The table lists 10 crystals that contain gallium with their volume per atom and band gap. All values were calculated with r2SCAN+D4 in the unnamed code.

| crystal | structure | volume per atom (Å³) | band gap (eV) |
|---|---|---|---|
| LiGaSeS | I2_12_12_1 | 21.3 | 3.20 |
| GaIn3BiAs3 | Amm2 | 29.1 | 0.00 |
| Ga2TeSe | P-6m2 | 27.7 | 0.67 |
| Ga3Tl3TeSe5 | Cm | 28.9 | 0.53 |
| GaIn3As4 | P-43m | 26.7 | 0.27 |
| GaAlAs2 | R3m | 22.6 | 1.41 |
| Ga2AsP | P2_1/m | 21.4 | 0.69 |
| Ga2Ag2Se3S | P3m1 | 23.8 | 0.00 |
| Ga2SeS | P-6m2 | 23.1 | 1.68 |
| Ga3InSe4 | P2_1/m | 25.9 | 1.23 |

The volume per atom ranges from 21.3 Å³ for LiGaSeS to 29.1 Å³ for GaIn3BiAs3. As a tendency, the band gap is smaller in crystals whose volume per atom is larger.

Ga2TeSe and Ga2Ag2Se3S go against this. Ga2TeSe has a larger volume per atom (27.7 Å³ against 23.8 Å³), yet its band gap is larger (0.67 eV against 0.00 eV). Ga2SeS and Ga2AsP also break the trend. Ga2SeS has the larger volume per atom (23.1 Å³ against 21.4 Å³), but its band gap is larger (1.68 eV against 0.69 eV). Compare LiGaSeS (volume per atom 21.3 Å³, band gap 3.20 eV) with Ga2AsP (volume per atom 21.4 Å³, band gap 0.69 eV). The volumes per atom nearly match, the band gaps do not.